Calculated lattice parameter a and maximum zone-centre phonon frequency without LO shift for crystals of space group Fm-3m that contain chlorine

The table below lists the lattice parameter a and maximum zone-centre phonon frequency without LO shift of 17 crystals of space group Fm-3m that contain chlorine, all calculated with PET-OMat-S in UPET.

| crystal | a (Å) | max. phonon at Γ, no LO shift (cm⁻¹) |
|---|---|---|
| Rb2TeCl6 | 10.56 | 279 |
| Rb2HfCl6 | 10.43 | 321 |
| VWCl2F6 | 8.46 | 722 |
| Rb2WCl6 | 10.27 | 329 |
| Rb2TiCl6 | 10.25 | 314 |
| Ag2PtCl6 | 9.53 | 353 |
| K2AuPCl6 | 10.19 | 236 |
| Rb2TaCl6 | 10.31 | 326 |
| Li2PtCl6 | 9.59 | 348 |
| VMoCl2F6 | 8.28 | 480 |
| LiScAg2Cl6 | 9.85 | 320 |
| Li6MnCl8 | 10.35 | 378 |
| Cs2SnCl6 | 10.76 | 280 |
| Rb2MoCl6 | 10.27 | 316 |
| Cs2LiLaCl6 | 10.84 | 264 |
| K6MnCl8 | 12.55 | 186 |
| VCrCl2F6 | 8.09 | 484 |

As a rule, a larger lattice parameter a tends to come with a lower maximum zone-centre phonon frequency without LO shift in this table, though not in every case. Compare Rb2HfCl6 and K2AuPCl6. Rb2HfCl6 has the larger lattice parameter a, 10.43 Å against 10.19 Å. But its maximum zone-centre phonon frequency without LO shift, 321 cm⁻¹, is higher than the 236 cm⁻¹ of K2AuPCl6. The mean maximum zone-centre phonon frequency without LO shift is 562 cm⁻¹ for the 3 crystals that contain fluorine and 304 cm⁻¹ for those that do not.